### Calculated volume per atom, Fermi velocity and formation energy of crystals of space group I4/mmm that contain copper

For 11 crystals of space group I4/mmm that contain copper, SIESTA calculations at the PBE level give the volume per atom, Fermi velocity and formation energy shown below.

```
crystal  volume per atom (Å³)  mean Fermi velocity (×10⁵ m/s)  formation energy (eV/atom)
CuRuW2                  14.58                           3.309                      0.2557
NiCuIr2                 13.03                           2.739                      0.1580
CoCu2                   11.61                           3.638                      0.1280
Co2NiCu                 11.13                           2.654                      0.1151
NiCu2                   11.51                           4.385                      0.0298
LiCu3                   12.03                           9.101                     -0.0280
Cu2Au                   14.03                          10.419                     -0.0346
Nb2CuRu                 15.51                           4.270                     -0.0392
Ta2CuRu                 15.55                           4.512                     -0.0601
Zr2Cu                   19.29                           4.043                     -0.1230
Hf2Cu                   18.65                           3.864                     -0.1537
```

- A larger volume per atom tends to go with a lower formation energy.
- CuRuW2 and NiCu2 break the pattern. The volume per atom of CuRuW2 is larger (14.58 Å³ against 11.51 Å³), but its formation energy is higher (0.2557 eV/atom against 0.0298 eV/atom).
- The highest formation energy belongs to CuRuW2 (0.2557 eV/atom), the lowest to Hf2Cu (-0.1537 eV/atom).

With PBE, volumes tend to come out slightly too large and densities slightly too low.